## Density, Poisson's ratio and Young's modulus in crystals that contain potassium

Below are 8 crystals that contain potassium. For each, the density, Poisson's ratio and Young's modulus are given. The values come from r2SCAN calculations in VASP.

| crystal | density (g/cm³) | Poisson's ratio | Young's modulus (GPa) |
|---|---|---|---|
| K4CdAsP (R3m) | 2.4 | 0.291 | 21 |
| K2Se (antifluorite) | 2.3 | 0.291 | 23 |
| KPbCl3 (cubic perovskite) | 3.3 | 0.338 | 24 |
| K2PdAs2 (Cmcm) | 3.9 | 0.273 | 32 |
| K5Sr2P3 (I4/mmm) | 2.3 | 0.248 | 33 |
| Rb2KAlF6 (Fm-3m) | 3.6 | 0.294 | 58 |
| KLaHf2O6 (P4/mmm) | 7.7 | 0.266 | 257 |
| KTaO3 (cubic perovskite) | 7.0 | 0.236 | 334 |

As a rule, the Young's modulus is higher where the density is higher. The rule is not strict. An exception: KPbCl3 has a higher density than K5Sr2P3 (3.3 g/cm³ against 2.3 g/cm³). Its Young's modulus is lower all the same (24 GPa against 33 GPa).